Calculations with CHGNet 0.3.0 in the chgnet package yield the density and lattice parameter a of 6 crystals of space group P4/mmm that contain sulfur, which the table collects. Mean atomic masses are given by the formula of each crystal and are not calculated results.

```
crystal	mean atomic mass (u)	density (g/cm³)	a (Å)
Na5CoSO2	26.44	2.3	4.6001
LiBiS2	70.01	5.2	4.0093
Ge2TeS	76.23	5.3	4.0888
Sn2TeS	99.27	5.8	4.3586
CdPbS2	95.93	6.5	4.1109
Pb2TeS	143.51	7.5	4.5202
```

The mean atomic mass does not follow the lattice parameter a in any recognisable way within this table. Along Ge2TeS 4.0888 Å, Sn2TeS 4.3586 Å, Pb2TeS 4.5202 Å, where a single element moves down its group, the lattice parameter a grows at every step.